For each of 13 films with (100) faces, the table shows the surface energy and density of states near the Fermi level. These figures were computed with PBE, using VASP.

```
crystal	crystal structure	film	surface energy (J/m²)	DOS within 0.2 eV of the Fermi level (states/eV per atom)
Fe3C(100)	Pnma	7.5 Å	2.948	0.915
NiPd(100)	C2/m	4.3 Å	1.495	1.727
NiPdGe(100)	P4/nmm	5.5 Å	1.444	0.515
CoPtSiGe(100)	P2_1	4.8 Å	0.698	0.874
PdIr2(100)	I4/mmm	4.1 Å	2.398	1.857
NiRu5(100)	Pmn2_1	5.4 Å	3.030	1.619
NbMoAs4(100)	C2/m	16.8 Å	0.193	0.480
NiCu2(100)	C2/m	15.2 Å	1.948	0.860
Ag(100)	C2/m	7.3 Å	0.885	0.321
VCoNiSi6(100)	I4mm	3.6 Å	1.398	0.501
W2Mo3(100)	C2/m	19.4 Å	2.995	0.674
TiW2(100)	Fmmm	7.9 Å	3.025	1.004
HfNiSi2(100)	Pmn2_1	5.8 Å	1.399	0.607
```

PdIr2(100) has the highest density of states near the Fermi level in the table, 1.857 states/eV per atom. The lowest density of states near the Fermi level belongs to Ag(100), at 0.321 states/eV per atom. As a rule here, the density of states near the Fermi level is higher in crystals whose surface energy is higher.

Not every crystal fits. NiPdGe(100) has the higher surface energy (1.444 J/m², against 0.698 J/m² for CoPtSiGe(100)) but the lower density of states near the Fermi level (0.515 states/eV per atom, against 0.874 states/eV per atom). The surface energy alone does not settle the density of states near the Fermi level. NiRu5(100) and TiW2(100) are close in surface energy (3.030 J/m², 3.025 J/m²) yet differ clearly in density of states near the Fermi level (1.619 states/eV per atom, 1.004 states/eV per atom).